The table lists the maximum gap near the Fermi level, change in volume per atom and distance to the site's neighbours of 8 phosphorus-doped crystals, calculated with r2SCAN+rVV10 in VASP 6.6.1.

```
crystal    crystal structure                     defect  max. gap near the Fermi level (eV)  change in volume (%)  mean distance to neighbours (Å)
CeO2                fluorite  P-doped, cell of 24 atoms                               0.961                  5.24                           2.5385
C                     I4/mmm  P-doped, cell of 32 atoms                               2.098                  4.13                           1.7127
Si4SnC5                   Cm  P-doped, cell of 30 atoms                               0.809                  3.52                           2.1581
W4TeSe7                 P3m1  P-doped, cell of 36 atoms                               0.202                 −0.60                           2.4112
WSeS                   P-6m2  P-doped, cell of 24 atoms                               0.719                 −0.63                           2.4262
Ge2Bi2Te5              P-3m1  P-doped, cell of 36 atoms                               0.772                 −2.31                           2.8475
PbSb2Te4                R-3m  P-doped, cell of 28 atoms                               0.522                 −2.94                           2.6568
GeBiSbTe4                R3m  P-doped, cell of 28 atoms                               0.558                 −2.99                           2.7140
```

Sorting by change in volume per atom roughly sorts by maximum gap near the Fermi level too: a larger change in volume per atom mostly goes with a larger maximum gap near the Fermi level. Compare P-doped W4TeSe7 and P-doped Ge2Bi2Te5: the change in volume per atom of P-doped W4TeSe7 is larger (−0.60 % against −2.31 %), while its maximum gap near the Fermi level of 0.202 eV is smaller than the 0.772 eV of P-doped Ge2Bi2Te5.